Calculated elastic constant C11, mean nearest-neighbour distance, elastic constant C44 and heat capacity at 300 K of crystals that contain sodium

For 9 crystals that contain sodium, the table gives the elastic constant C11, mean nearest-neighbour distance, elastic constant C44 and heat capacity at 300 K, as calculated with PBEsol in VASP.

```json
[
  {"crystal": "NaSrP", "structure": "P-62m", "C11 (GPa)": 76, "mean nearest-neighbour distance (Å)": 2.9883, "C44 (GPa)": 33.1, "isobaric heat capacity at 300 K (J/(K·mol of atoms))": 24.2},
  {"crystal": "Na2HgO2", "structure": "I4/mmm", "C11 (GPa)": 76, "mean nearest-neighbour distance (Å)": 2.1272, "C44 (GPa)": 11.9, "isobaric heat capacity at 300 K (J/(K·mol of atoms))": 22.6},
  {"crystal": "NaScS2", "structure": "R-3m", "C11 (GPa)": 122, "mean nearest-neighbour distance (Å)": 2.6419, "C44 (GPa)": 32.2, "isobaric heat capacity at 300 K (J/(K·mol of atoms))": 23.3},
  {"crystal": "NaBiSe2", "structure": "R-3m", "C11 (GPa)": 78, "mean nearest-neighbour distance (Å)": 2.9578, "C44 (GPa)": 22.6, "isobaric heat capacity at 300 K (J/(K·mol of atoms))": 25.0},
  {"crystal": "NaMgAs", "structure": "P4/nmm", "C11 (GPa)": 79, "mean nearest-neighbour distance (Å)": 2.7752, "C44 (GPa)": 16.0, "isobaric heat capacity at 300 K (J/(K·mol of atoms))": 24.1},
  {"crystal": "NaLaS2", "structure": "R-3m", "C11 (GPa)": 95, "mean nearest-neighbour distance (Å)": 2.8902, "C44 (GPa)": 21.0, "isobaric heat capacity at 300 K (J/(K·mol of atoms))": 24.1},
  {"crystal": "BaNa2", "structure": "P6_3/mmc", "C11 (GPa)": 18, "mean nearest-neighbour distance (Å)": 3.7605, "C44 (GPa)": 5.7, "isobaric heat capacity at 300 K (J/(K·mol of atoms))": 26.0},
  {"crystal": "Na2AuSn", "structure": "F-43m", "C11 (GPa)": 58, "mean nearest-neighbour distance (Å)": 3.0086, "C44 (GPa)": 23.0, "isobaric heat capacity at 300 K (J/(K·mol of atoms))": 26.2},
  {"crystal": "Na3Sb", "structure": "Fm-3m", "C11 (GPa)": 27, "mean nearest-neighbour distance (Å)": 3.2241, "C44 (GPa)": 26.0, "isobaric heat capacity at 300 K (J/(K·mol of atoms))": 26.1}
]
```

The mean nearest-neighbour distance tends to be larger where the heat capacity at 300 K is higher. This does not hold for Na2AuSn and BaNa2. The heat capacity at 300 K of Na2AuSn, 26.2 J/(K·mol of atoms), exceeds the 26.0 J/(K·mol of atoms) of BaNa2, but the mean nearest-neighbour distance of Na2AuSn is smaller: 3.0086 Å against 3.7605 Å.